**Calculated band gap, formation energy and lattice parameter b across crystals of space group P-1 that contain fluorine**

The values of band gap, formation energy and lattice parameter b in the table come from r2SCAN calculations in VASP on 6 crystals of space group P-1 that contain fluorine.

\begin{tabular}{lrrr}
\hline
crystal & band gap (eV) & formation energy (eV/atom) & b (Å) \\
\hline
Mg4Zn2CoNiF16 & 2.0 & -3.15 & 7.2546 \\
AlAgPt2F12 & 1.6 & -2.05 & 5.2982 \\
AlCuPt2F12 & 0.8 & -2.09 & 5.3361 \\
Mg2ZnCoF8 & 1.9 & -3.16 & 5.5761 \\
MgZn2CoF8 & 2.0 & -2.83 & 5.6194 \\
AlAuPt2F12 & 1.1 & -1.94 & 5.2817 \\
\hline
\end{tabular}

Mg4Zn2CoNiF16 shows the largest lattice parameter b in the table (7.2546 Å), while AlAuPt2F12 shows the smallest (5.2817 Å). A larger lattice parameter b tends to go with a lower formation energy in this set. Mg4Zn2CoNiF16 and Mg2ZnCoF8 run against this tendency: Mg4Zn2CoNiF16 has the larger lattice parameter b of the two (7.2546 Å against 5.5761 Å), yet its formation energy, -3.15 eV/atom, is higher than that of Mg2ZnCoF8, -3.16 eV/atom.